**Magnesium vacancies: maximum atomic spin moment and defect formation energy**

Tabulated are calculated maximum atomic spin moment and defect formation energy (PBEsol, Quantum ESPRESSO) for 13 magnesium vacancies.

| crystal | crystal structure | defect | max. spin moment of an atom (μB) | defect formation energy (eV) |
|---|---|---|---|---|
| Mg3Zn2O5 | R-3m | Mg vacancy (site 2 of 2), cell of 39 atoms | 0.2 | 7.75 |
| MgSiN2 | I-42d | Mg vacancy, cell of 31 atoms | 0.3 | 5.92 |
| MgGa2O4 | spinel | Mg vacancy, cell of 27 atoms | 0.4 | 8.92 |
| MgMnTe2 | P3m1 | Mg vacancy (site 1 of 3), cell of 35 atoms | 4.2 | 2.59 |
| Mg2Ti3O8 | P6_3mc | Mg vacancy (6-fold site), cell of 25 atoms | 0.2 | 9.53 |
| MgZn2O3 | Cm | Mg vacancy (site 2 of 2), cell of 35 atoms | 0.3 | 8.30 |
| MgCO3 | R-3c | Mg vacancy, cell of 39 atoms | 0.1 | 9.18 |
| MgGaInO4 | R3m | Mg vacancy, cell of 27 atoms | 0.4 | 9.16 |
| MgVCrO4 | Imma | Mg vacancy, cell of 27 atoms | 2.3 | 3.42 |
| MgZnO2 | C2 | Mg vacancy (site 2 of 3), cell of 35 atoms | 0.4 | 8.21 |
| MgCdSn2O6 | R3 | Mg vacancy, cell of 39 atoms | 0.1 | 9.25 |
| Mg4ZrTiO8 | C2/m | Mg vacancy (4-fold site), cell of 27 atoms | 0.7 | 8.83 |
| MgGeO3 | R-3 | Mg vacancy, cell of 39 atoms | 0.2 | 9.05 |

- A higher defect formation energy tends to go with a smaller maximum atomic spin moment.
- The Mg vacancy in MgGaInO4 and the Mg vacancy in Mg3Zn2O5 run against this trend. The defect formation energy of the Mg vacancy in MgGaInO4 is higher (9.16 eV against 7.75 eV), but its maximum atomic spin moment is larger (0.4 μB against 0.2 μB).
- The trend also fails for the Mg vacancy in Mg4ZrTiO8 versus the Mg vacancy in MgSiN2, where the higher defect formation energy of the Mg vacancy in Mg4ZrTiO8 (8.83 eV vs. 5.92 eV) is accompanied by a larger maximum atomic spin moment (0.7 μB vs. 0.3 μB).
- Among these crystals, the Mg vacancy in Mg2Ti3O8 shows the highest defect formation energy and the Mg vacancy in MgMnTe2 the lowest, with 9.53 eV and 2.59 eV.

Only neutral defects are considered, with atoms exchanged with the pure elements.